Calculations with r2SCAN+SOC in the unnamed plane-wave code gave volume per atom, lattice parameter c and lattice parameter b for 10 crystals of space group Pnnm, as tabulated below.

| crystal | volume per atom (Å³) | c (Å) | b (Å) |
|---|---|---|---|
| Ti2CN | 9.9 | 2.977 | 5.1660 |
| Hf2CN | 12.1 | 3.186 | 5.5100 |
| W2C | 12.4 | 3.018 | 5.2707 |
| Zr2CN | 12.6 | 3.232 | 5.5961 |
| FeS2 | 13.5 | 3.379 | 5.4009 |
| FeSe2 | 16.5 | 3.583 | 5.7599 |
| NiSe2 | 17.9 | 3.649 | 6.0091 |
| PdSe2 | 20.8 | 3.952 | 6.1849 |
| PtSe2 | 21.0 | 3.854 | 5.9246 |
| FeTe2 | 21.2 | 3.879 | 6.2492 |

Lattice parameter c generally follows volume per atom: crystals whose volume per atom is larger mostly have a larger lattice parameter c. An exception: W2C has a volume per atom of 12.4 Å³ against 12.1 Å³ for Hf2CN, so the larger value, but a lattice parameter c of 3.018 Å against 3.186 Å, which is smaller. FeTe2 has the largest volume per atom, 21.2 Å³, and Ti2CN the smallest, 9.9 Å³.